Values of volume per atom and density were computed with MACE-MPA-0 in MACE for 8 crystals that contain iron. They are listed below. The mean atomic mass depends only on the formula and is therefore not a calculated result.

| crystal | structure | mean atomic mass (u) | volume per atom (Å³) | density (g/cm³) |
|---|---|---|---|---|
| FeNi2SbO6 | R3 | 39.1 | 10.75 | 6.042 |
| NdFeSi | P4/nmm | 76.1 | 19.38 | 6.518 |
| Ga2FeMoGe2 | P-4m2 | 72.8 | 15.63 | 7.728 |
| Fe3Co3AsP2 | Pm | 53.5 | 11.26 | 7.887 |
| FeSb2 | Fmmm | 99.8 | 19.88 | 8.334 |
| InFeCo2 | P4/mmm | 72.1 | 13.48 | 8.886 |
| LaGa2FePt | I-4m2 | 105.9 | 19.13 | 9.189 |
| Ta4Fe4BiSb3 | P-43m | 126.8 | 17.30 | 12.169 |

For most crystals in the table, a larger volume per atom corresponds to a higher mean atomic mass. One exception is NdFeSi. Its volume per atom is larger than that of Ta4Fe4BiSb3 (19.38 Å³ against 17.30 Å³), but its mean atomic mass, 76.1 u, is lower than that of Ta4Fe4BiSb3, 126.8 u. The volume per atom ranges from 10.75 Å³ for FeNi2SbO6 to 19.88 Å³ for FeSb2.